For 8 crystals that contain aluminium, this entry gives density, density of states near the Fermi level and volume per atom as obtained from PBE calculations in SIESTA. Being fixed by the formula, the mean atomic mass is listed for reference and was not calculated.

| crystal | mean atomic mass (u) | density (g/cm³) | DOS within 0.2 eV of the Fermi level (states/eV per atom) | volume per atom (Å³) |
|---|---|---|---|---|
| NbAl2Ni (I-4m2) | 51 | 5.7 | 0.9 | 14.9 |
| Al2Ga2Sb3N (Pm) | 72 | 4.7 | 0.2 | 25.0 |
| AlPd (P2_13) | 67 | 7.5 | 0.3 | 14.8 |
| La3AlP (Pm-3m) | 95 | 4.5 | 0.7 | 34.8 |
| La6ZnAlC2 (P4/mmm) | 95 | 5.6 | 1.1 | 28.4 |
| AlFe (CsCl type) | 41 | 5.8 | 1.1 | 11.9 |
| TaAl3 (P4/mmm) | 65 | 6.5 | 0.4 | 16.8 |
| Ti3Al4Pt (Pm) | 56 | 5.8 | 0.7 | 15.9 |

In this set the volume per atom is largest for La3AlP (34.8 Å³) and smallest for AlFe (11.9 Å³). The volume per atom and the mean atomic mass mostly rise together in this table. Against the trend, Ti3Al4Pt combines a larger volume per atom than AlPd (15.9 Å³ versus 14.8 Å³) with a lower mean atomic mass (56 u versus 67 u).